## Densities of states near the Fermi level of crystals of space group P-3m1 from calculation

The table lists the densities of states near the Fermi level of 8 crystals of space group P-3m1, calculated with revPBE in VASP 6.6.1. The crystal structures had been relaxed with PBE before these calculations. Unlike the other columns, the mean atomic mass is derived from the formula rather than calculated.

```
crystal    DOS within 0.2 eV of the Fermi level (states/eV per atom)  mean atomic mass (u)
TiNb2C3                                                         0.34                 44.95
Nb2BiSbS4                                                       0.24                 80.60
Zr2TiC3                                                         0.15                 44.39
Nb2BiAsS4                                                       0.29                 74.74
Nb2BiPS4                                                        0.31                 69.25
Ni2Pd                                                           1.67                 74.60
TiTa2C3                                                         0.32                 74.30
TiV2C3                                                          0.45                 30.96
```

The density of states near the Fermi level and the mean atomic mass show no clear relation in this set. Along the series Nb2BiPS4 0.31 states/eV per atom, Nb2BiAsS4 0.29 states/eV per atom, Nb2BiSbS4 0.24 states/eV per atom, each step down the group lowers the density of states near the Fermi level. The density of states near the Fermi level spans from 0.15 states/eV per atom for Zr2TiC3 to 1.67 states/eV per atom for Ni2Pd.